Crystals that contain oxygen, computed minimum optical phonon frequency, maximum zone-centre phonon frequency without LO shift and mean nearest-neighbour distance

Calculated minimum optical phonon frequency, maximum zone-centre phonon frequency without LO shift and mean nearest-neighbour distance for 12 crystals that contain oxygen follow. Method: SevenNet-0, program: SevenNet 0.13.0.

\begin{tabular}{lrrrr}
\hline
crystal & structure & min. optical phonon at Γ (cm⁻¹) & max. phonon at Γ, no LO shift (cm⁻¹) & mean nearest-neighbour distance (Å) \\
\hline
GeSnCO & R3m & 94.0 & 548 & 2.096 \\
Sc2GaBiO6 & Cm & -52.5 & 615 & 2.061 \\
Ba2CaPb3O9 & P-3m1 & -183.0 & 611 & 2.316 \\
La4GaCuO8 & C2/m & -89.1 & 605 & 2.129 \\
LaGdP2O8 & I-4m2 & 111.1 & 1010 & 1.705 \\
Li16Sb2N8O & R-3 & 117.1 & 684 & 2.031 \\
HfSiSn2O8 & Cmm2 & 99.5 & 790 & 1.926 \\
GaInCdO4 & R3m & 62.1 & 560 & 2.065 \\
Sr3Sc2TiO9 & P-3m1 & -83.6 & 719 & 2.172 \\
VSbO4 & I-4m2 & 147.2 & 652 & 2.008 \\
TaAuO4 & P2/c & 35.8 & 797 & 1.945 \\
Mg2ZrHfO6 & P4/mmm & -242.1 & 842 & 2.204 \\
\hline
\end{tabular}

Crystals with a higher minimum optical phonon frequency mostly have a smaller mean nearest-neighbour distance. An exception: GeSnCO has a higher minimum optical phonon frequency than Sc2GaBiO6 (94.0 cm⁻¹, -52.5 cm⁻¹), while its mean nearest-neighbour distance of 2.096 Å is larger than the 2.061 Å of Sc2GaBiO6. Likewise, Li16Sb2N8O does not follow the tendency when set against HfSiSn2O8. Its minimum optical phonon frequency is higher (117.1 cm⁻¹ compared with 99.5 cm⁻¹), and still its mean nearest-neighbour distance is larger (2.031 Å compared with 1.926 Å). At the top of the mean nearest-neighbour distance range is Ba2CaPb3O9 with 2.316 Å. At the bottom is LaGdP2O8 with 1.705 Å.

Read a negative number in the phonon table as an imaginary frequency. A mode of this kind shows that the structure is not stable in this arrangement. Some of these crystals exist only on paper. The calculations do not show which of them can be made.